# Computed density of states near the Fermi level and maximum atomic spin moment in point defects in crystals that contain silicon

Here we consider 7 point defects in crystals that contain silicon and report their density of states near the Fermi level and maximum atomic spin moment, which were calculated at the PBE level with VASP.

| crystal | crystal structure | defect | DOS within 0.4 eV of the Fermi level (states/eV per atom) | max. spin moment of an atom (μB) |
|---|---|---|---|---|
| TiNbSiGe | Cm | Mn-doped, cell of 32 atoms | 0.5 | 2.86 |
| Co2SiO4 | spinel | Co vacancy, cell of 27 atoms | 0.6 | 2.78 |
| CrCo2Si | Heusler | Ga-doped, cell of 32 atoms | 0.6 | 2.05 |
| V6Ni16Si7 | Fm-3m | Si vacancy (site 2 of 2), cell of 28 atoms | 0.9 | 0.76 |
| V3Co2NiSi3 | P3m1 | Si vacancy (next to 1 Co and 3 Ni), cell of 35 atoms | 0.7 | 0.52 |
| Ni3Si | Cu3Au type | 8.33% Co | 0.6 | 0.51 |
| LaFeSi | P4/nmm | Si vacancy, cell of 23 atoms | 1.1 | 0.11 |

In most cases, a crystal with a higher density of states near the Fermi level than another has a smaller maximum atomic spin moment. Among the departures from this tendency is the Si vacancy in V6Ni16Si7. Its density of states near the Fermi level of 0.9 states/eV per atom exceeds the 0.6 states/eV per atom of Ni3Si with 8.33% Co, whereas its maximum atomic spin moment (0.76 μB) is larger than the 0.51 μB found for Ni3Si with 8.33% Co. At one end of the range stands the Si vacancy in LaFeSi, with a density of states near the Fermi level of 1.1 states/eV per atom, and at the other Mn-doped TiNbSiGe, with 0.5 states/eV per atom.